Computed density of states near the Fermi level and Fermi velocity of crystals that contain tungsten

Calculations with WC in Elk 10.4.9 gave the density of states near the Fermi level and Fermi velocity of 14 crystals that contain tungsten, which are listed in the table. The crystal structures had been relaxed with r2SCAN before these calculations. Mean atomic masses were taken from the formulas, not from the calculations.

| crystal | structure | DOS within 0.2 eV of the Fermi level (states/eV per atom) | mean Fermi velocity (×10⁵ m/s) | mean atomic mass (u) |
|---|---|---|---|---|
| Pt3W | I4/mmm | 0.70 | 4.2 | 192 |
| HfW | P4/mmm | 1.04 | 4.8 | 181 |
| HfW | R-3m | 1.33 | 4.6 | 181 |
| CuIrW2 | Pmm2 | 0.65 | 4.0 | 156 |
| CoPtW2 | Pmm2 | 0.58 | 4.4 | 155 |
| NbW | Cmmm | 0.64 | 7.3 | 138 |
| Ru3W | R-3m | 1.49 | 3.2 | 122 |
| WMo3 | R-3m | 0.58 | 7.5 | 118 |
| Nb3W | R-3m | 1.13 | 5.5 | 116 |
| Ti3W | R-3m | 1.81 | 2.8 | 82 |
| WSi2 | P6/mmm | 0.42 | 7.8 | 80 |
| TiWSi2 | Pmm2 | 0.42 | 5.8 | 72 |
| WGeC2 | P-4m2 | 0.48 | 5.5 | 70 |
| WSiC2 | P-4m2 | 0.67 | 4.1 | 59 |

Where the Fermi velocity was higher, the density of states near the Fermi level was mostly lower. Not every pair followed it. HfW (R-3m) had a higher Fermi velocity than CuIrW2 (4.6 ×10⁵ m/s against 4.0 ×10⁵ m/s), but a density of states near the Fermi level of 1.33 states/eV per atom, which was higher than the 0.65 states/eV per atom of CuIrW2.